**Calculated band gaps for crystals that contain gallium**

Using VASP 6.6.1 with r2SCANh, I calculated the band gaps of 19 crystals that contain gallium, as listed below. The geometries came from an earlier relaxation with PBEsol. The mean atomic mass was not a result of the calculations but followed from the formula.

| crystal | structure | band gap (eV) | mean atomic mass (u) |
|---|---|---|---|
| GaInCdO4 | R3m | 1.98 | 52 |
| GaCuO2 | P6_3/mmc | 2.11 | 41 |
| GaInN2 | P3m1 | 1.33 | 53 |
| GaInCu2O4 | P2/m | 1.70 | 47 |
| GaInSbP | P3m1 | 0.78 | 84 |
| AlGa2As2P | Imm2 | 2.12 | 58 |
| Al2GaSb2As | P3m1 | 0.39 | 74 |
| GaInAg2O4 | P2/m | 1.55 | 58 |
| GaCdSbS4 | I-4 | 1.36 | 62 |
| GaInO3 | R3c | 3.31 | 47 |
| Al2Ga3InN6 | P31m | 3.30 | 38 |
| GaTlAsP | I-4m2 | 0.21 | 95 |
| ScGaB2N4 | P-42m | 3.45 | 24 |
| ScGaO3 | P6_3/mmc | 4.43 | 33 |
| AlGa2BN4 | P-42m | 4.14 | 29 |
| Al2GaAsP2 | P3m1 | 1.99 | 43 |
| YScGaN3 | P3m1 | 1.84 | 41 |
| Al4GaInN6 | Cm | 3.52 | 31 |
| GaB2P3 | Imm2 | 1.18 | 31 |

There was a general tendency for a larger band gap to go with a lower mean atomic mass. AlGa2As2P and GaB2P3 did not fit this. The band gap of AlGa2As2P was larger (2.12 eV against 1.18 eV), but its mean atomic mass was higher, 58 u against 31 u. The smallest band gap belonged to GaTlAsP (0.21 eV) and the largest band gap to ScGaO3 (4.43 eV). For the 3 crystals that contain antimony, the band gap averaged 0.84 eV, compared with 2.38 eV for the remaining ones.